**Change in volume per atom, distance to the site's neighbours and density of states near the Fermi level for a set of point defects in crystals that contain vanadium**

Set out below are the change in volume per atom, distance to the site's neighbours and density of states near the Fermi level of 9 point defects in crystals that contain vanadium. Every value was calculated with the unnamed code, using r2SCAN.

```
crystal,crystal structure,defect,change in volume (%),mean distance to neighbours (Å),DOS within 0.4 eV of the Fermi level (states/eV per atom)
VRh,P4/mmm,"Mn-doped, cell of 32 atoms",-0.46,2.5984,0.9
TaVC2,R-3m,"Mo-doped, cell of 28 atoms",-0.30,2.2105,0.4
VMo4Si2Ge,I4/mcm,"Al-doped, cell of 32 atoms",0.01,2.6141,0.6
V2CoNiSi2,P-4m2,"Cr-doped, cell of 24 atoms",0.11,2.5894,0.5
VIr3,Cu3Au type,"Pt-doped, cell of 32 atoms",0.21,2.7129,0.6
ZrV2,I4_1/amd,"Hf-doped, +2.4% biaxial strain in the (001) plane, cell of 24 atoms",0.51,3.0383,1.7
VIr,P4/mmm,"Mo-doped, cell of 32 atoms",0.62,2.6926,1.0
V2O3,R-3c,"Sn-doped, cell of 40 atoms",1.87,2.0653,0.4
ZrV2CN2,P3m1,25% S,9.23,2.6013,0.6
```

Taken as a whole, the table shows the distance to the site's neighbours increasing with the density of states near the Fermi level, albeit not in every case. Compare Mn-doped VRh with Al-doped VMo4Si2Ge: the density of states near the Fermi level is higher for Mn-doped VRh (0.9 states/eV per atom, against 0.6 states/eV per atom), whereas the distance to the site's neighbours is smaller (2.5984 Å, against 2.6141 Å). The distance to the site's neighbours is largest for Hf-doped ZrV2, with 3.0383 Å, and smallest for Sn-doped V2O3, with 2.0653 Å.